The table lists the formation energy, density and minimum direct gap of 12 crystals that contain bismuth, calculated with revTPSS in VASP.

| crystal | structure | formation energy (eV/atom) | density (g/cm³) | minimum direct gap (eV) |
|---|---|---|---|---|
| BiSbSe3 | Cc | −0.2874 | 6.9 | 0.7 |
| NaMgBi | P4/nmm | −0.4151 | 4.9 | 0.3 |
| RbMgBi | P4/nmm | −0.4847 | 4.9 | 0.5 |
| KMgBi | P4/nmm | −0.4905 | 4.4 | 0.6 |
| CsMgBi | P4/nmm | −0.5021 | 5.2 | 0.7 |
| LiBiO3 | R-3c | −1.2045 | 7.2 | 0.8 |
| LiBiO3 | R-3 | −1.2384 | 6.9 | 1.5 |
| Li2NbBiO6 | Fm-3m | −1.5712 | 5.1 | 1.0 |
| AlBiO3 | R3m | −2.1967 | 8.5 | 2.8 |
| Sr2NbBiO6 | I4/m | −2.4122 | 6.3 | 2.0 |
| LaAl2BiO6 | P-3m1 | −2.5116 | 6.2 | 2.5 |
| LaAl2BiO6 | I-42m | −2.7869 | 7.6 | 2.6 |

Crystals with a higher formation energy tend to have a smaller minimum direct gap, though not without exception. Compare BiSbSe3 with RbMgBi: the formation energy is higher for BiSbSe3 (−0.2874 eV/atom) than for RbMgBi (−0.4847 eV/atom), while the minimum direct gap of BiSbSe3 (0.7 eV) is larger than that of RbMgBi (0.5 eV). This is an exception to the tendency. The formation energy ranges from −2.7869 eV/atom for LaAl2BiO6 (I-42m) to −0.2874 eV/atom for BiSbSe3. The 7 crystals that contain oxygen have a mean formation energy of −1.9888 eV/atom. For the others, the mean is −0.4360 eV/atom. Consider NaMgBi −0.4151 eV/atom, KMgBi −0.4905 eV/atom, RbMgBi −0.4847 eV/atom, CsMgBi −0.5021 eV/atom. Moving one element down its group changes the formation energy, but not always in the same direction.

Some of these crystals exist only on paper, and calculations like these do not show which of them can be made.